## Distance to the site's neighbours and change in volume per atom of point defects in crystals that contain boron

All of the numbers in the following table come from calculations with PBEsol, run in GPAW 26.7.0. They give the distance to the site's neighbours and change in volume per atom of 10 point defects in crystals that contain boron.

\begin{tabular}{lrrrr}
\hline
crystal & crystal structure & defect & mean distance to neighbours (Å) & change in volume (\%) \\
\hline
TaBO4 & I4\_1/amd & Si-doped, cell of 36 atoms & 1.604 & 3.5 \\
BPO4 & I-4 & As-doped, cell of 30 atoms & 1.707 & 1.7 \\
LiBC & P6\_3/mmc & Zn-doped, cell of 54 atoms & 1.845 & 3.1 \\
InB3P4 & P-4m2 & 6.25\% Se & 2.164 & 1.3 \\
CrB4 & Immm & 16.7\% V & 2.173 & 1.0 \\
W3MoB8 & P3m1 & 8.33\% Zr & 2.386 & 1.0 \\
CaB2S4 & Cccm & Na-doped, cell of 42 atoms & 2.939 & 0.0 \\
CaB6 & Pm-3m & Sr-doped, cell of 28 atoms & 3.046 & 0.9 \\
SrB6 & Pm-3m & Ca-doped, cell of 56 atoms & 3.061 & -0.4 \\
BaB6 & Pm-3m & Sr-doped, cell of 28 atoms & 3.111 & -1.2 \\
\hline
\end{tabular}

In most cases, the crystal with the larger distance to the site's neighbours of a pair is also the one whose change in volume per atom is smaller, so one property tends to fall as the other rises. Not every pair follows the trend, however. Zn-doped LiBC has a larger distance to the site's neighbours than As-doped BPO4, with 1.845 Å compared with 1.707 Å, but its change in volume per atom of 3.1 % is larger than the 1.7 % of As-doped BPO4. Of all the crystals listed, Sr-doped BaB6 has the largest distance to the site's neighbours (3.111 Å) and Si-doped TaBO4 the smallest (1.604 Å).